For this exercise we calculated the minimum direct gaps of 10 crystals that contain lithium with HSE06, using VASP, and collected the results in the table. The structures used here were not relaxed with the same method: they had been relaxed with r2SCAN beforehand. Mind that the mean atomic mass was not calculated in the same sense as the other columns: it is fixed by the chemical formula.

```
crystal,structure,mean atomic mass (u),minimum direct gap (eV)
LiBO2,I-42d,12.4,9.3
LiMgP,half-Heusler,20.7,3.3
Li8GeSnO8,Amm2,20.8,5.1
LiScO2,I4_1/amd,21.0,5.7
LiZnP,half-Heusler,34.4,2.6
Li2ScSbS4,C2/m,38.6,2.2
Li2ZnGeSe2S2,Fmm2,46.7,2.4
LiAlSe2,R3m,48.0,1.7
LiZnSb,half-Heusler,64.7,1.6
LiTaCu2Te4,P-42m,103.2,2.1
```

The minimum direct gap is largest for LiBO2, at 9.3 eV, and smallest for LiZnSb, at 1.6 eV. Compare the mean atomic mass with the minimum direct gap: where the first is higher, the second is usually smaller. LiScO2 and LiMgP go against this. The mean atomic mass is higher for LiScO2 (21.0 u) than for LiMgP (20.7 u), whereas the minimum direct gap of LiScO2, 5.7 eV, is larger than that of LiMgP, 3.3 eV.